We calculated the volume per atom and density of 8 crystals that contain silicon with BLYP+D4. The calculations used the unnamed code. The table gives the results. The mean atomic mass is not a calculated result. It follows from the formula.

```
crystal            volume per atom (Å³)  density (g/cm³)  mean atomic mass (u)
CaSi2 (R-3m)                       22.1             2.41                 32.08
TiSi2 (Fddd)                       14.0             4.12                 34.68
WSi2 (I4/mmm)                      13.4             9.88                 80.00
MoSi2 (P6_222)                     13.3             6.33                 50.71
NiSi2 (fluorite)                   13.2             4.82                 38.29
NiSi (Pnma)                        12.0             5.98                 43.39
HfSiO4 (I4_1/amd)                  11.0             6.82                 45.10
SiC (P6_3mc)                       10.3             3.23                 20.05
```

CaSi2 has the largest volume per atom, 22.1 Å³. SiC has the smallest volume per atom, 10.3 Å³. Here, knowing the density says little about the volume per atom. For a crystal, density equals mean atomic mass over volume per atom. A factor of 1.6605 converts u/Å³ to g/cm³.